Defect formation energy and gap between filled and empty levels for a set of tellurium vacancies

Calculations with PBE, performed in VASP, provide the defect formation energy and gap between filled and empty levels of the 10 tellurium vacancies gathered in the following table.

```
crystal,crystal structure,defect,defect formation energy (eV),gap between filled and empty levels (eV)
SnPbTeS,R3m,"Te vacancy, cell of 27 atoms",2.0,0.00
InBi2SbTe6,–,"Te vacancy (site 6 of 6), sheet, cell of 19 atoms",1.1,0.00
Ge4SnTe4S,Cm,"Te vacancy (site 1 of 4), cell of 29 atoms",1.9,0.02
TeSe5,P1,"Te vacancy, cell of 29 atoms",1.3,0.08
GeSb2Te4,–,"Te vacancy (next to 6 Sb), sheet, cell of 27 atoms",1.6,0.16
Rb2TeCl6,Fm-3m,"Te vacancy, cell of 35 atoms",6.6,0.18
PbTe,rock salt,"Te vacancy, cell of 31 atoms",2.0,0.25
Ga7Te10,R32,"Te vacancy (site 1 of 5), cell of 33 atoms",1.6,0.58
TeSe2,P4_32_12,"Te vacancy, cell of 23 atoms",0.6,0.58
SrLi3GaTe4,P-43m,"Te vacancy, cell of 35 atoms",1.4,0.73
```

The highest defect formation energy in the table belongs to the Te vacancy in Rb2TeCl6 (6.6 eV), and the lowest to the Te vacancy in TeSe2 (0.6 eV). There is no evident connection here between the defect formation energy and the gap between filled and empty levels. All defects are taken to be neutral, with energies given for exchange of atoms with the pure elements.